In this experiment the electronic permittivity and formation energy of 6 crystals of four elements were computed with r2SCAN+D3(BJ), and the unnamed code was used for all runs. The table collects the results.

| crystal | electronic relative permittivity | formation energy (eV/atom) |
|---|---|---|
| YScGaN3 (P3m1) | 8.470 | −1.43 |
| Ba2LuSbO6 (Fm-3m) | 4.026 | −3.02 |
| KLiTa2O6 (Fm-3m) | 4.788 | −2.87 |
| BaCaW2S8 (I-4) | 5.826 | −1.21 |
| LuYAl2O6 (Imm2) | 3.918 | −3.65 |
| MgCu2SiS4 (I-42m) | 6.081 | −0.91 |

In the formation energy column, the top value is found for MgCu2SiS4 and the bottom value for LuYAl2O6, −0.91 eV/atom and −3.65 eV/atom respectively. The electronic permittivity and the formation energy move mostly in the same direction: a higher electronic permittivity usually goes with a higher formation energy. The tendency does not hold for YScGaN3 compared with BaCaW2S8. With 8.470 its electronic permittivity is higher than the 5.826 of BaCaW2S8, while its formation energy of −1.43 eV/atom is lower than −1.21 eV/atom.

It should be kept in mind that some of these crystals exist only on paper, and calculations like these do not show whether they can be made.